Table of net spin moment per atom and band gap for crystals of space group R-3

This table gives the net spin moment per atom and band gap of 11 crystals of space group R-3 as calculated with HSE06 in VASP. The structures used here had been relaxed beforehand with a different method, PBEsol. The mean atomic mass is given for reference and is obtained from the formula alone.

```
crystal    mean atomic mass (u)  net moment per atom (μB)  band gap (eV)
MnGeO3                     35.1                      0.00           3.44
TiMnO3                     30.2                      0.00           3.05
Cr2Te3                     97.4                      0.02           0.00
Ti3VS6                     38.7                      0.20           0.00
La2CrFeO6                  48.2                      0.20           2.64
NiF3                       28.9                      0.25           0.85
CaLa2MnO6                  46.9                      0.30           4.26
La2MnCdO6                  54.1                      0.30           3.38
La2ScFeO6                  47.5                      0.30           1.38
MnNiF6                     28.5                      0.62           3.30
MnCoF6                     28.5                      0.75           1.95
```

The net spin moment per atom and the band gap show no clear relation in this table. The 6 crystals that contain manganese have a mean band gap of 3.23 eV, the others one of 0.97 eV.